**Volume per atom, density and formation energy for a set of crystals of space group I4/mmm**

Calculations with LDA in VASP were carried out for 17 crystals of space group I4/mmm, and the resulting volume per atom, density and formation energy are tabulated below.

<table>
<tr><th>crystal</th><th>volume per atom (Å³)</th><th>density (g/cm³)</th><th>formation energy (eV/atom)</th></tr>
<tr><td>ZrV4N5</td><td>9.124</td><td>6.644</td><td>-1.4759</td></tr>
<tr><td>SrLi2Nb2O7</td><td>11.550</td><td>4.784</td><td>-2.9604</td></tr>
<tr><td>LuNi2B2C</td><td>10.013</td><td>9.011</td><td>-0.5574</td></tr>
<tr><td>NiAgSn</td><td>16.509</td><td>9.565</td><td>-0.0367</td></tr>
<tr><td>CaRu2Ge2</td><td>17.415</td><td>7.389</td><td>-0.5168</td></tr>
<tr><td>ThSi2</td><td>19.601</td><td>8.139</td><td>-0.3510</td></tr>
<tr><td>Sc3Ga2N5</td><td>10.338</td><td>5.531</td><td>-1.4612</td></tr>
<tr><td>VSi3</td><td>12.553</td><td>4.471</td><td>0.0358</td></tr>
<tr><td>NaMg2Zn2</td><td>20.554</td><td>3.270</td><td>0.1433</td></tr>
<tr><td>In8CoCuPd2</td><td>19.907</td><td>8.716</td><td>-0.2372</td></tr>
<tr><td>KAg2BN2</td><td>13.977</td><td>5.815</td><td>-0.0468</td></tr>
<tr><td>Ba2SrCaSn4O12</td><td>13.265</td><td>6.692</td><td>-2.5844</td></tr>
<tr><td>Al6Cu2Ru</td><td>15.710</td><td>4.581</td><td>-0.2407</td></tr>
<tr><td>CeFe2Si2</td><td>14.528</td><td>7.040</td><td>-0.7502</td></tr>
<tr><td>Ti2Ta2PN3</td><td>11.089</td><td>9.932</td><td>-1.2651</td></tr>
<tr><td>Al3Cu4</td><td>12.432</td><td>6.395</td><td>-0.1793</td></tr>
<tr><td>PtRh3</td><td>13.620</td><td>15.356</td><td>-0.0181</td></tr>
</table>

If the crystals are sorted by density, the values of formation energy show no recognisable trend. Of the crystals listed, PtRh3 has the highest density (15.356 g/cm³), while NaMg2Zn2 has the lowest density (3.270 g/cm³).